### Computed mean nearest-neighbour distance and surface energy, films with (110) faces

The table below gives calculated mean nearest-neighbour distance and surface energy for 6 films with (110) faces, obtained with MACE-MPA-0 as implemented in MACE.

| crystal | crystal structure | film | mean nearest-neighbour distance (Å) | surface energy (J/m²) |
|---|---|---|---|---|
| AlCoNi(110) | half-Heusler | 9.7 Å | 2.34 | 1.45 |
| FeNi(110) | P4mm | 3.5 Å | 2.41 | 2.12 |
| LaSe(110) | rock salt | 12.8 Å | 3.00 | 0.84 |
| MnAl2Fe(110) | P4/mmm | 8.1 Å | 2.51 | 1.79 |
| Al2Pt(110) | antifluorite | 10.4 Å | 2.53 | 1.15 |
| ZrTaC2(110) | P4/mmm | 6.9 Å | 2.24 | 1.98 |

On the whole, surface energy and mean nearest-neighbour distance move in opposite directions: where the surface energy is higher, the mean nearest-neighbour distance tends to be smaller. The trend does not hold for FeNi(110) and AlCoNi(110). Although FeNi(110) has the higher surface energy of the two (2.12 J/m² versus 1.45 J/m²), its mean nearest-neighbour distance of 2.41 Å is larger than that of AlCoNi(110) (2.34 Å). At 2.12 J/m², the surface energy of FeNi(110) is the highest in the table, whereas that of LaSe(110), at 0.84 J/m², is the lowest.